## Electron affinity, minimum direct gap and ionisation energy of films that contain gallium from calculation

In what follows, 12 films that contain gallium are compared by their electron affinity, minimum direct gap and ionisation energy, all calculated with LDA in VASP 6.6.1. The structures used here had been relaxed beforehand with r2SCAN.

| crystal | crystal structure | film | electron affinity (eV) | minimum direct gap (eV) | ionisation energy (eV) |
|---|---|---|---|---|---|
| Ga2PN(11-20) | R3m | 7.0 Å | 4.56 | 1.012 | 5.515 |
| Ga3As2P(100) | I-4m2 | 8.0 Å | 4.28 | 1.240 | 5.240 |
| GaAs(110) | zinc blende | 22.0 Å | 4.43 | 0.647 | 5.079 |
| Al2GaAs3(11-20) | P3m1 | 6.0 Å | 5.16 | 0.512 | 5.477 |
| Ga2In3As5(100) | Imm2 | 8.4 Å | 4.25 | 0.909 | 5.155 |
| GaCuO2(11-20) | R-3m | 8.9 Å | 4.38 | 0.765 | 5.146 |
| Al3GaP2N2(11-20) | P3m1 | 8.7 Å | 4.37 | 0.917 | 5.284 |
| Al3GaO6(11-20) | R-3 | 9.8 Å | 4.66 | 3.378 | 8.040 |
| AlGa3PN3(010) | Cm | 8.3 Å | 4.12 | 1.189 | 5.314 |
| AlGaSbAs(11-20) | P3m1 | 8.4 Å | 4.22 | 1.436 | 5.244 |
| Al4GaAsP4(11-20) | R3m | 7.8 Å | 4.50 | 1.480 | 5.757 |
| AlGa3InP5(11-20) | R3m | 7.8 Å | 4.37 | 1.570 | 5.608 |

Where the ionisation energy is higher, the minimum direct gap is usually larger too. For Al2GaAs3(11-20), the ionisation energy of 5.477 eV exceeds the 5.240 eV of Ga3As2P(100), yet its minimum direct gap is smaller, 0.512 eV against 1.240 eV, contrary to the trend. The minimum direct gap ranges from 0.512 eV for Al2GaAs3(11-20) to 3.378 eV for Al3GaO6(11-20).